In the table, 19 crystals of space group P-3m1 appear with their maximum zone-centre phonon frequency without LO shift and minimum optical phonon frequency. Each value was calculated with PBEsol in VASP.

| crystal | max. phonon at Γ, no LO shift (cm⁻¹) | min. optical phonon at Γ (cm⁻¹) |
|---|---|---|
| MgBe2N2 | 795 | 325.47 |
| MgAl2C2 | 651 | 220.66 |
| MgBe2P2 | 527 | 161.53 |
| AlGa2Co2 | 381 | 150.65 |
| Hf2SN2 | 627 | 120.44 |
| Hf2CN4 | 2111 | 115.25 |
| LaScAl2O6 | 841 | 107.18 |
| In3Rh2 | 202 | 105.02 |
| Y3Mg2Al | 242 | 93.66 |
| Y2S3 | 309 | 91.07 |
| Ni2Pt3 | 268 | 78.03 |
| BaSr2S3 | 254 | 75.18 |
| BaCaLi2As2 | 395 | 72.98 |
| Sc2GaInO6 | 655 | 68.91 |
| InCu2Au | 216 | 65.14 |
| CaPb2P2 | 282 | 44.21 |
| SrSn2P2 | 252 | 37.76 |
| BaLi2MgP2O8 | 1064 | -180.82 |
| CsMo2BO8 | 1013 | -349.49 |

Comparing the columns for maximum zone-centre phonon frequency without LO shift and minimum optical phonon frequency revealed no clear tendency in either direction.

The negative entries in the table were imaginary frequencies written as negative numbers. They showed that the structure was not stable in this form. It should be kept in mind that calculations like these do not show whether all of these crystals can be made. Some exist only on paper.